Below are the shear modulus, Debye temperature and Poisson's ratio of 9 crystals with the half-Heusler structure. The values come from MACE-MPA-0 calculations done in MACE, not from measurement.

<table>
<tr><th>crystal</th><th>shear modulus (GPa)</th><th>elastic Debye temperature (K)</th><th>Poisson's ratio</th></tr>
<tr><td>NbRuSi</td><td>85.81</td><td>451.1</td><td>0.3414</td></tr>
<tr><td>CoPtSi</td><td>64.76</td><td>334.0</td><td>0.3406</td></tr>
<tr><td>PdPtSi</td><td>48.81</td><td>274.4</td><td>0.3655</td></tr>
<tr><td>LuNiBi</td><td>49.24</td><td>248.7</td><td>0.2792</td></tr>
<tr><td>ScAuSn</td><td>34.67</td><td>234.6</td><td>0.3154</td></tr>
<tr><td>GdAuSn</td><td>36.35</td><td>213.8</td><td>0.3163</td></tr>
<tr><td>YPtBi</td><td>34.70</td><td>204.0</td><td>0.3226</td></tr>
<tr><td>DyPtBi</td><td>35.78</td><td>193.2</td><td>0.3296</td></tr>
<tr><td>FeSiAs</td><td>8.66</td><td>165.5</td><td>0.4616</td></tr>
</table>

The shear modulus and the Debye temperature broadly follow each other in this table: where one is higher, the other is mostly higher. An example that does not fit is DyPtBi, whose shear modulus (35.78 GPa) is higher than that of ScAuSn (34.67 GPa), although its Debye temperature (193.2 K) is lower than that of ScAuSn (234.6 K). At the top of the range in Debye temperature sits NbRuSi with 451.1 K, and at the bottom FeSiAs with 165.5 K.